The table lists the volume per atom and effective electron mass of 16 crystals that contain indium. All values were calculated with PBEsol in VASP 6.6.1.

```
crystal             volume per atom (Å³)  electron mass (mₑ)
Sc3GaInN5 (R3m)                   11.114                0.52
Al4GaInN6 (P1)                    11.347                0.25
YAlInN3 (Imm2)                    11.842                0.17
Y2AlIn3N6 (Cm)                    12.606                0.10
TaIn2SbO8 (Cm)                    12.843                0.28
ScInO3 (R3)                       12.877                0.41
Y3Sc2InN6 (P-3m1)                 12.954                0.32
In8SiGeO16 (P-1)                  13.110                0.22
LuYIn2O6 (Imm2)                   13.193                0.35
ScIn5N6 (R3)                      15.276                0.10
Ga3InP4 (Cm)                      21.327                0.11
Al5In3P8 (P3m1)                   22.213                0.39
Ga4In2As3P3 (P1)                  23.008                0.05
In2Se3 (P6_1)                     28.717                0.11
Ca2InAgSe4 (I-42m)                30.801                0.19
CsInCl4 (P4_2/nmc)                37.644                0.60
```

Sorting by effective electron mass gives no clear order in the volume per atom.